The following 8 crystals of space group I4/mmm that contain germanium were calculated with PET-MAD-S 1.6 in UPET 0.3.1, and the table gives their volume per atom and formation energy.

```json
[
  {"crystal": "ThGeTe", "volume per atom (Å³)": 27.310, "formation energy (eV/atom)": -1.19},
  {"crystal": "ThGeSe", "volume per atom (Å³)": 24.266, "formation energy (eV/atom)": -1.50},
  {"crystal": "ThGeS", "volume per atom (Å³)": 22.434, "formation energy (eV/atom)": -1.63},
  {"crystal": "BaRh2Ge2", "volume per atom (Å³)": 21.668, "formation energy (eV/atom)": -0.84},
  {"crystal": "ThCu2Ge2", "volume per atom (Å³)": 17.407, "formation energy (eV/atom)": -0.52},
  {"crystal": "TiGe2", "volume per atom (Å³)": 15.854, "formation energy (eV/atom)": -0.20},
  {"crystal": "HfCuGe", "volume per atom (Å³)": 15.832, "formation energy (eV/atom)": -0.56},
  {"crystal": "VGe2", "volume per atom (Å³)": 14.308, "formation energy (eV/atom)": -0.04}
]
```

Of the crystals listed, ThGeTe has the largest volume per atom, at 27.310 Å³, and VGe2 the smallest, at 14.308 Å³. There is a tendency for the volume per atom to be smaller in crystals whose formation energy is higher, with some exceptions. ThGeTe and ThGeS do not follow this tendency. ThGeTe has the higher formation energy (-1.19 eV/atom against -1.63 eV/atom), but its volume per atom (27.310 Å³) is larger than that of ThGeS (22.434 Å³). A mean volume per atom of 22.854 Å³ is found for the 4 crystals that contain thorium, and one of 16.916 Å³ for the rest.